### Calculated distance to the site's neighbours, change in volume per atom and maximum gap near the Fermi level for selenium-doped crystals

The table lists distance to the site's neighbours, change in volume per atom and maximum gap near the Fermi level for 8 selenium-doped crystals. All values were calculated with r2SCAN in the unnamed plane-wave code.

| crystal | crystal structure | defect | mean distance to neighbours (Å) | change in volume (%) | max. gap near the Fermi level (eV) |
|---|---|---|---|---|---|
| CdTe | zinc blende | Se-doped, cell of 32 atoms | 2.689 | -1.2 | 1.1 |
| HgTe | P3_221 | Se-doped, cell of 24 atoms | 2.536 | -1.0 | 1.0 |
| CdSiP2 | I-42d | Se-doped, cell of 40 atoms | 2.670 | 0.3 | 1.4 |
| InSb | zinc blende | Se-doped, cell of 32 atoms | 2.875 | 1.0 | 0.6 |
| HfNb3O6 | R-3 | Se-doped, cell of 40 atoms | 2.547 | 2.5 | 1.1 |
| Ga2O3 | C2/m | Se-doped, cell of 40 atoms | 2.091 | 3.3 | 2.7 |
| YVO4 | I4_1/a | Se-doped, cell of 24 atoms | 2.268 | 6.3 | 1.5 |
| Ca2SiO4 | I4/mmm | Se-doped, cell of 35 atoms | 2.312 | 8.5 | 4.5 |

The trend is negative. A larger maximum gap near the Fermi level usually comes with a smaller distance to the site's neighbours. Compare Se-doped CdSiP2 with Se-doped HgTe. The maximum gap near the Fermi level of Se-doped CdSiP2 is larger, at 1.4 eV against 1.0 eV. The distance to the site's neighbours of Se-doped CdSiP2 is larger, at 2.670 Å against 2.536 Å. This breaks the trend.

At the top of the maximum gap near the Fermi level range is Se-doped Ca2SiO4, with 4.5 eV. At the bottom is Se-doped InSb, with 0.6 eV. Mean maximum gap near the Fermi level: 2.5 eV for the 4 crystals that contain oxygen, 1.0 eV for all others.